## Debye temperature and bulk modulus in a set of crystals that contain indium

For 6 crystals that contain indium, I calculated Debye temperature and bulk modulus with revPBE+D3(BJ) in SIESTA 5.4.2, and the table collects them.

| crystal | elastic Debye temperature (K) | bulk modulus (GPa) |
|---|---|---|
| InP (zinc blende) | 287 | 67 |
| In2AsP (P-4m2) | 258 | 62 |
| In4As3P (P-43m) | 242 | 59 |
| In3SbAsP (Imm2) | 228 | 55 |
| In4AsP3 (P-43m) | 270 | 63 |
| In4SbP3 (P-43m) | 251 | 59 |

For In3SbAsP the Debye temperature is 228 K, the lowest in the set, whereas InP reaches 287 K, the highest. By and large, the Debye temperature is higher for crystals whose bulk modulus is higher.